Calculations with PET-MAD-S 1.6, carried out in UPET 0.3.1, provide the density and volume per atom of the 10 crystals that contain aluminium listed in the table below. The mean atomic mass listed in the table is not a result of the calculations but follows directly from the chemical formula.

| crystal | density (g/cm³) | volume per atom (Å³) | mean atomic mass (u) |
|---|---|---|---|
| ScAlAs2 (P3m1) | 3.6 | 25.677 | 55.45 |
| LiAlSn (half-Heusler) | 3.8 | 22.041 | 50.88 |
| Al5AgS8 (F-43m) | 3.2 | 18.498 | 35.66 |
| Al5Sb2AsN2 (C2) | 4.3 | 18.452 | 48.14 |
| HfAl2 (P6_3/mmc) | 7.6 | 16.963 | 77.48 |
| ZrAlNi (P-62m) | 6.2 | 15.916 | 58.97 |
| Al5Co2 (C2/m) | 4.5 | 13.414 | 36.11 |
| YAlInN3 (Imm2) | 6.3 | 11.895 | 45.45 |
| AlInCu2O4 (P-3m1) | 5.9 | 11.748 | 41.61 |
| InAlN2 (R-3m) | 6.8 | 10.368 | 42.45 |

The largest volume per atom in the table belongs to ScAlAs2, at 25.677 Å³, while the smallest is that of InAlN2, at 10.368 Å³. As a general tendency, rather than a rule, the crystals with a larger volume per atom are those with a lower density. HfAl2 departs from this tendency: its volume per atom is larger than that of AlInCu2O4 (16.963 Å³ against 11.748 Å³), yet its density is higher (7.6 g/cm³ against 5.9 g/cm³). It may appear surprising that HfAl2 is denser than AlInCu2O4, given that its volume per atom is larger. The explanation is that the atoms of HfAl2 are heavier on average (77.48 u against 41.61 u). As density is mean atomic mass over volume per atom, this is sufficient to account for the difference. Separating the 3 crystals that contain indium from the remainder gives mean values of the volume per atom of 11.337 Å³ and 18.709 Å³, respectively.